For 9 crystals that contain oxygen, we calculated the band gaps with PBEsol in FLEUR, and the results are listed in the table. Keep in mind that the structures were not relaxed with the same method: the relaxation was done with PBE. One column is not a result of the calculations at all: the mean atomic mass is given by the formula.

| crystal | structure | mean atomic mass (u) | band gap (eV) |
|---|---|---|---|
| BaHfAl2O6 | P4/mmm | 46.6 | 2.038 |
| Fe2SO | R-3m | 39.9 | 0.000 |
| MnO | R-3m | 35.5 | 0.729 |
| SrCaAl2O6 | P4/mmm | 27.8 | 0.000 |
| ScGaCu2O4 | P-31m | 38.2 | 1.410 |
| ZnCdO2 | P4/mmm | 52.4 | 0.000 |
| Li8S3O | Pm-3m | 14.0 | 2.882 |
| HfO2 | P4_2/nmc | 70.2 | 4.573 |
| SrSn2PbO6 | Amm2 | 62.8 | 0.926 |

The band gap and the mean atomic mass of these crystals do not follow each other in any clear way.

Not every crystal in this list is necessarily one that can be made. Calculations like these do not decide that, and some of the crystals exist only on paper.